Density and lattice parameter a of crystals of the WC type

Below you'll find density and lattice parameter a for 17 crystals of the WC type. These are calculated values. I used SevenNet with SevenNet-l3i5. I didn't calculate the mean atomic mass. It's taken from the formula of each crystal.

| crystal | mean atomic mass (u) | density (g/cm³) | a (Å) |
|---|---|---|---|
| AuPt | 196 | 19.31 | 2.84 |
| TaP | 106 | 11.02 | 3.32 |
| HfSe | 129 | 10.92 | 3.52 |
| AgMo | 102 | 10.18 | 2.78 |
| CoPd | 83 | 10.17 | 2.70 |
| CoAg | 83 | 9.49 | 2.71 |
| FeCo | 57 | 8.63 | 2.48 |
| NbN | 53 | 7.99 | 2.98 |
| InN | 64 | 7.81 | 3.26 |
| SnC | 65 | 7.19 | 3.36 |
| LuY | 132 | 7.01 | 3.60 |
| LiRh | 55 | 6.72 | 2.68 |
| CrC | 32 | 6.38 | 2.71 |
| TiN | 31 | 5.18 | 2.89 |
| GaP | 50 | 4.84 | 3.52 |
| TiS | 40 | 4.45 | 3.27 |
| BP | 21 | 3.19 | 3.14 |

I see no clear link between mean atomic mass and lattice parameter a in this table. The lattice parameter a ranges from 2.48 Å for FeCo to 3.60 Å for LuY.